### Calculated band gaps for crystals that contain iodine

For 12 crystals that contain iodine we computed the band gaps with PBE+D3 in PySCF, and the results are collected in the table. The crystal structures were relaxed beforehand with PBE+D3(BJ), a different method from the one used for these values. We list the mean atomic mass as well, but it is fixed by the formula and not computed in these runs. A word of caution: whether each of these crystals can be made is not something these calculations show. Some exist only on paper.

| crystal | structure | band gap (eV) | mean atomic mass (u) |
|---|---|---|---|
| Li2AlGaI8 | I-42m | 0.000 | 93.82 |
| LiGaI4 | P-4m2 | 0.000 | 97.38 |
| BiAsS2I2 | Pmc2_1 | 1.351 | 100.30 |
| Bi2SbAsS4I4 | Pm | 1.273 | 104.21 |
| BiSbS2I2 | Pmc2_1 | 1.524 | 108.11 |
| AgI | P4/nmm | 1.254 | 117.39 |
| CdHgI2Br2 | P-4m2 | 1.188 | 121.10 |
| BiSI | Pnma | 1.649 | 122.65 |
| BaI2 | CdI2 type | 3.505 | 130.38 |
| BaI2 | P-62m | 3.053 | 130.38 |
| BaI2 | Pnma | 3.544 | 130.38 |
| SnPb3I8 | P2/m | 1.999 | 146.29 |

Of the crystals in the table, 3 contain barium. Their mean band gap is 3.367 eV, while the others have a mean of 1.138 eV. A larger band gap is usually found in the crystals with a higher mean atomic mass, although not in every case. The tendency does not hold for CdHgI2Br2 and BiAsS2I2. The mean atomic mass of CdHgI2Br2 is higher, 121.10 u compared with 100.30 u, but its band gap, 1.188 eV, is smaller than that of BiAsS2I2, 1.351 eV.